### Crystals of two elements compared by volume per atom and density

The table lists volume per atom and density for 8 crystals of two elements, calculated with SevenNet-0 in SevenNet. The mean atomic mass follows directly from each formula and is not an output of the calculations.

```
crystal  structure  volume per atom (Å³)  density (g/cm³)  mean atomic mass (u)
CdHg          R-3m                 25.08             10.4                156.50
Co3Pd        P-6m2                 12.32              9.5                 70.80
Nb3Ni        Pm-3n                 16.64              8.4                 84.35
Ta2O5           Cm                 13.23              7.9                 63.13
ZrZn3     P6_3/mmc                 16.52              7.2                 71.84
PbSe      P6_3/mmc                 37.30              6.4                143.09
SiGe2     P6_3/mmc                 18.27              5.3                 57.78
SiC            R3m                 10.50              3.2                 20.05
```

Of all entries, PbSe reaches the largest volume per atom, 37.30 Å³, while SiC has the smallest volume per atom, 10.50 Å³. Crystals with a higher mean atomic mass tend to have a larger volume per atom. An exception: Co3Pd has a higher mean atomic mass than SiGe2 (70.80 u against 57.78 u), yet its volume per atom is smaller (12.32 Å³ against 18.27 Å³).